Calculated distance to the site's neighbours, change in volume per atom and gap between filled and empty levels for 17 sulfur-doped crystals that contain selenium (r2SCAN, the unnamed code).

| crystal | crystal structure | defect | mean distance to neighbours (Å) | change in volume (%) | gap between filled and empty levels (eV) |
|---|---|---|---|---|---|
| KMo3Se3 | P6_3/m | S-doped, cell of 28 atoms | 2.5470 | -0.62 | 0.000 |
| Ga4SnSb2Se | I-42m | S-doped, cell of 32 atoms | 2.5247 | -0.86 | 0.000 |
| HgSe | zinc blende | S-doped, cell of 54 atoms | 2.5873 | -0.47 | 0.000 |
| Ga4GeSb2Se | I-42m | S-doped, cell of 40 atoms | 2.5001 | -0.72 | 0.000 |
| PbSe2 | I4/mcm | S-doped, cell of 24 atoms | 2.2443 | -0.79 | 0.051 |
| InCuSe2 | I-42d | S-doped, cell of 32 atoms | 2.4039 | -0.90 | 0.056 |
| Cu2ZnSnSe4 | I-4 | S-doped, cell of 40 atoms | 2.3479 | -0.79 | 0.100 |
| Cu3PSe4 | Pmn2_1 | S-doped, cell of 32 atoms | 2.2460 | -1.08 | 0.398 |
| Cd3TeSe2 | P3m1 | S-doped, cell of 54 atoms | 2.5941 | -0.43 | 0.549 |
| GaAgSe2 | I-42d | S-doped, cell of 40 atoms | 2.4250 | -0.76 | 0.879 |
| MgCu2SiSe4 | Pmn2_1 | S-doped, cell of 32 atoms | 2.3062 | -1.04 | 1.390 |
| Zn2TeSe | P-4m2 | S-doped, cell of 32 atoms | 2.3730 | -2.37 | 1.507 |
| CuBSe2 | I-42d | S-doped, cell of 32 atoms | 1.9596 | -1.12 | 1.703 |
| SrCuSeF | P4/nmm | S-doped, cell of 32 atoms | 2.3816 | -0.87 | 1.789 |
| Al4CdP4Se | R3m | S-doped, cell of 40 atoms | 2.4844 | -0.63 | 1.957 |
| Zn3Al2Se6 | R3 | S-doped, cell of 44 atoms | 2.3738 | -0.76 | 2.374 |
| MgSe | rock salt | S-doped, cell of 54 atoms | 2.6700 | -0.52 | 2.496 |

Most crystals with a larger change in volume per atom have a larger distance to the site's neighbours too, but the trend is not strict. Against the trend, S-doped PbSe2 has a distance to the site's neighbours of 2.2443 Å, smaller than the 2.3730 Å of S-doped Zn2TeSe, even though its change in volume per atom of -0.79 % is larger than the -2.37 % of S-doped Zn2TeSe.